# Table of minimum direct gaps for crystals that contain zinc

The following values of minimum direct gaps for 15 crystals that contain zinc are calculated, not measured. The calculations used SCAN as implemented in GPAW 26.7.0. Structural relaxation was carried out separately, with PBE, before these values were calculated. The mean atomic mass given for each crystal follows from its formula alone.

| crystal | minimum direct gap (eV) | mean atomic mass (u) |
|---|---|---|
| ZnTe (wurtzite) | 1.436 | 96 |
| ZnSe (wurtzite) | 1.678 | 72 |
| Zn2CdHgS4 (P3m1) | 0.962 | 72 |
| Zn3HgSeS3 (P3m1) | 1.088 | 71 |
| CaZn2HgS4 (P3m1) | 1.292 | 62 |
| MgZnSe2 (P6_3mc) | 2.045 | 62 |
| Zn2SeS (P3m1) | 1.859 | 60 |
| Zn2BeHgS4 (P3m1) | 1.373 | 59 |
| Ba2ZnMoO6 (Fm-3m) | 2.623 | 53 |
| ZnSnN2 (R-3m) | 0.979 | 53 |
| MgZn3S4 (Amm2) | 2.665 | 44 |
| ZnGa2O4 (spinel) | 2.927 | 38 |
| V2Zn2O7 (C2/m) | 2.780 | 31 |
| MgZnO2 (R-3m) | 3.382 | 30 |
| Mg3ZnO4 (Cmmm) | 3.917 | 25 |

As a rule, though not always, a larger minimum direct gap comes with a lower mean atomic mass. ZnSe and ZnSnN2 run against this trend. The minimum direct gap of ZnSe is larger (1.678 eV versus 0.979 eV), while its mean atomic mass is higher (72 u versus 53 u). Likewise, ZnTe has a larger minimum direct gap than Zn3HgSeS3 (1.436 eV and 1.088 eV respectively), although its mean atomic mass, 96 u, is higher than the 71 u found for Zn3HgSeS3. Mg3ZnO4 has the largest minimum direct gap in the table, at 3.917 eV, while Zn2CdHgS4 has the smallest, at 0.962 eV.